## Crystals of space group F-43m, Fermi velocity and density of states near the Fermi level from calculation

The table lists the Fermi velocity and density of states near the Fermi level of 7 crystals of space group F-43m, calculated with PBEsol in Quantum ESPRESSO 7.5.

```
crystal,mean Fermi velocity (×10⁵ m/s),DOS within 0.2 eV of the Fermi level (states/eV per atom)
AlNi2Au,5.4,0.600
InCu2Ag,12.8,0.268
Ni2AuBi,3.6,0.832
Na2LiPb,5.5,0.521
Li2InPt,8.8,0.351
Li2GaPt,8.8,0.335
Li2InAg,10.5,0.316
```

Crystals with a higher Fermi velocity tend to have a lower density of states near the Fermi level.